## Crystals that contain strontium: volume per atom, effective electron mass, formation energy and band gap

This table holds volume per atom, effective electron mass, formation energy and band gap for 11 crystals that contain strontium. The values come from rVV10 calculations run in the unnamed plane-wave code.

| crystal | volume per atom (Å³) | electron mass (mₑ) | formation energy (eV/atom) | band gap (eV) |
|---|---|---|---|---|
| SrSnBr4 (P4/nmm) | 31.800 | 0.52 | -1.61 | 2.3 |
| SrPb3O4 (I4mm) | 19.901 | 0.46 | -1.60 | 1.6 |
| SrPb3O4 (Pm) | 18.685 | 0.30 | -1.66 | 1.4 |
| SrPbO2 (Pmc2_1) | 18.090 | 0.26 | -2.10 | 1.1 |
| Sr3PbO4 (I4mm) | 17.959 | 0.84 | -2.34 | 2.2 |
| SrSnO2 (P4mm) | 17.753 | 0.73 | -2.11 | 1.3 |
| Sr3PbO4 (Amm2) | 17.736 | 0.60 | -2.55 | 1.7 |
| SrSnO2 (Cmc2_1) | 17.550 | 0.35 | -2.15 | 1.0 |
| Sr2GeSnF8 (P4mm) | 15.412 | 0.72 | -3.19 | 3.7 |
| Sr2ZrHfO6 (Amm2) | 14.532 | 0.59 | -3.50 | 3.6 |
| Sr2HfSnO6 (P4/mmm) | 14.164 | 0.31 | -2.95 | 2.3 |

Of all entries, SrSnBr4 has the largest volume per atom (31.800 Å³) and Sr2HfSnO6 the smallest volume per atom (14.164 Å³). In most pairs, the crystal with the larger volume per atom also has the higher formation energy. Compare SrSnBr4 with SrPb3O4 (I4mm). With 31.800 Å³, SrSnBr4 has a larger volume per atom than SrPb3O4 (I4mm) (19.901 Å³), and still its formation energy of -1.61 eV/atom is lower than that of SrPb3O4 (I4mm), which is -1.60 eV/atom.